## Computed densities of states near the Fermi level for crystals of three elements

For this table we took 10 crystals of three elements and ran PBEsol+D3(BJ) calculations in GPAW to get their densities of states near the Fermi level. All the crystal structures had been relaxed beforehand with PBEsol, and those were the structures the calculations used. The mean atomic mass in the table was not a calculated result. It followed directly from the formula.

```
crystal	structure	DOS within 0.2 eV of the Fermi level (states/eV per atom)	mean atomic mass (u)
InAuSe2	R-3m	0.505	117
AuBi2Sb2	Aea2	0.421	172
GaCu6Pb	Pmm2	0.292	82
Si3GeC2	I-4m2	0.196	30
InAuO2	R-3m	0.168	86
Lu2BiSb	R-3m	0.157	170
SiGe4Pb3	P3m1	0.151	118
Ga2AsN	P3m1	0.135	57
In3Sb2P	P3m1	0.055	103
In2TeC	R3m	0.017	92
```

- Looking down the density of states near the Fermi level column, InAuSe2 came out on top with 0.505 states/eV per atom, while In2TeC was at the other end with 0.017 states/eV per atom.
- The densities of states near the Fermi level and mean atomic masses in the table did not line up in any clear way.
- Among the 3 crystals that contain gold, the average density of states near the Fermi level was 0.365 states/eV per atom, against 0.143 states/eV per atom among all the others.